Films that contain selenium: work function and mean nearest-neighbour distance

Here are 18 films that contain selenium. For each I give the work function and mean nearest-neighbour distance as I calculated them at the PBEsol level with VASP 6.6.1.

| crystal | crystal structure | film | work function (eV) | mean nearest-neighbour distance (Å) |
|---|---|---|---|---|
| Ru5Se2O8(100) | – | 11 Å, Se at the surface | 5.0 | 1.984 |
| FeCo2Se4(001) | C2/m | 5.3 Å | 5.1 | 2.234 |
| Ni2SeS(11-20) | P-6m2 | 5.3 Å | 5.0 | 2.255 |
| CrCuSe2(11-20) | R3m | 3.7 Å | 4.8 | 2.350 |
| CuSe2(100) | Pnnm | 7.4 Å | 5.0 | 2.367 |
| AuSe(010) | C2/m | 3.7 Å | 4.4 | 2.420 |
| PdSe2(001) | Pa-3 | 6.2 Å | 5.0 | 2.465 |
| HfPt2TeSe5(010) | Cm | 5.6 Å | 5.1 | 2.473 |
| GeSb2Se4(11-20) | R-3m | 5.8 Å | 5.1 | 2.504 |
| NaNbSe2(11-20) | P6_3/mmc | 8.8 Å | 3.7 | 2.607 |
| ScMn2Se3(001) | – | 8 Å, Mn at the surface | 4.1 | 2.610 |
| ScSe(11-20) | NiAs type | 3.7 Å | 3.8 | 2.618 |
| Lu3Sc2Se5(110) | – | 10 Å, Sc at the surface | 3.1 | 2.674 |
| MgCdSe2(11-20) | R-3m | 5.9 Å | 4.6 | 2.696 |
| HfSe(11-20) | WC type | 3.5 Å | 4.2 | 2.703 |
| TaTe3Se(110) | – | 9 Å, Se at the surface | 4.2 | 2.711 |
| Pb2SeS(11-20) | R-3m | 6.4 Å | 4.4 | 2.893 |
| LaSe(110) | – | 8 Å, La at the surface | 2.6 | 2.952 |

I see a general trend: a larger mean nearest-neighbour distance usually comes with a smaller work function. I'd point out Pb2SeS(11-20) and NaNbSe2(11-20) as a counterexample. Pb2SeS(11-20) has a mean nearest-neighbour distance of 2.893 Å and NaNbSe2(11-20) one of 2.607 Å, while their work functions are 4.4 eV and 3.7 eV, so the work function of Pb2SeS(11-20) is larger. Among the 3 crystals that contain scandium, the mean work function is 3.7 eV, compared with 4.5 eV for the remaining ones.